Calculated minimum optical phonon frequency, Poisson's ratio and lattice parameter a for crystals with the Heusler structure that contain gold

Below are the minimum optical phonon frequency, Poisson's ratio and lattice parameter a of 15 crystals with the Heusler structure that contain gold. They were calculated with VASP, using PBEsol.

| crystal | min. optical phonon at Γ (cm⁻¹) | Poisson's ratio | a (Å) |
|---|---|---|---|
| Sr2AuP | 74.55 | 0.250 | 7.418 |
| YAu2Sn | 73.76 | 0.417 | 6.926 |
| YInAu2 | 69.39 | 0.385 | 6.882 |
| Sc2AgAu | 56.92 | 0.340 | 6.733 |
| ZrInAu2 | 85.69 | 0.397 | 6.717 |
| HfInAu2 | 86.09 | 0.404 | 6.686 |
| Mg2AuAs | 47.37 | 0.305 | 6.639 |
| MgScAu2 | 65.77 | 0.341 | 6.604 |
| TiInAu2 | 84.07 | 0.420 | 6.560 |
| HfZnAu2 | 86.77 | 0.431 | 6.488 |
| TiAlAu2 | 82.36 | 0.410 | 6.374 |
| AgAuPd2 | 125.21 | 0.409 | 6.309 |
| LiGa2Au | 110.97 | 0.414 | 6.293 |
| Zn2AgAu | 99.89 | 0.405 | 6.241 |
| Li2AgAu | 88.01 | 0.380 | 6.152 |

Of all entries, the lattice parameter a of Sr2AuP was largest (7.418 Å), and that of Li2AgAu was smallest (6.152 Å). Crystals with a larger lattice parameter a mostly had a lower minimum optical phonon frequency. Against this tendency, the minimum optical phonon frequency of Sr2AuP (74.55 cm⁻¹) was higher than that of Mg2AuAs (47.37 cm⁻¹), even though its lattice parameter a was larger (7.418 Å against 6.639 Å). HfInAu2 and Mg2AuAs had nearly the same lattice parameter a (6.686 Å and 6.639 Å), but their minimum optical phonon frequency differed clearly (86.09 cm⁻¹ against 47.37 cm⁻¹). Of the entries, 4 contain silver. Their mean lattice parameter a was 6.359 Å, compared with 6.690 Å for the others.